The shear modulus, lattice parameter a, elastic constant C44 and elastic constant C33 of crystals of space group P4/mbm that contain germanium from calculation

For 8 crystals of space group P4/mbm that contain germanium, the table gives the shear modulus, lattice parameter a, elastic constant C44 and elastic constant C33 as calculated with PET-OMat-S in UPET 0.3.1.

| crystal | shear modulus (GPa) | a (Å) | C44 (GPa) | C33 (GPa) |
|---|---|---|---|---|
| Ge2Sn3 | 11.5 | 8.196 | 18.10 | 59 |
| CaY2Ge2 | 37.4 | 7.627 | 46.25 | 96 |
| Li3Ge2 | 18.4 | 7.380 | 21.88 | 73 |
| Gd2AgGe2 | 37.9 | 7.238 | 58.38 | 130 |
| Ga3Ge2 | 17.1 | 7.182 | 19.11 | 54 |
| Y2AgGe2 | 46.0 | 7.172 | 63.64 | 134 |
| Y2TiGe2 | 53.6 | 7.157 | 71.97 | 140 |
| Lu2AgGe2 | 53.8 | 7.049 | 66.12 | 162 |

In the table, the largest lattice parameter a belongs to Ge2Sn3 (8.196 Å) and the smallest lattice parameter a to Lu2AgGe2 (7.049 Å). As a tendency, a lower shear modulus is found together with a larger lattice parameter a. CaY2Ge2 runs against this tendency: its lattice parameter a is larger than that of Ga3Ge2 (7.627 Å vs. 7.182 Å), but its shear modulus is higher (37.4 GPa vs. 17.1 GPa). Ga3Ge2 and Y2TiGe2 have nearly the same lattice parameter a (7.182 Å and 7.157 Å) but clearly different values of shear modulus (17.1 GPa and 53.6 GPa).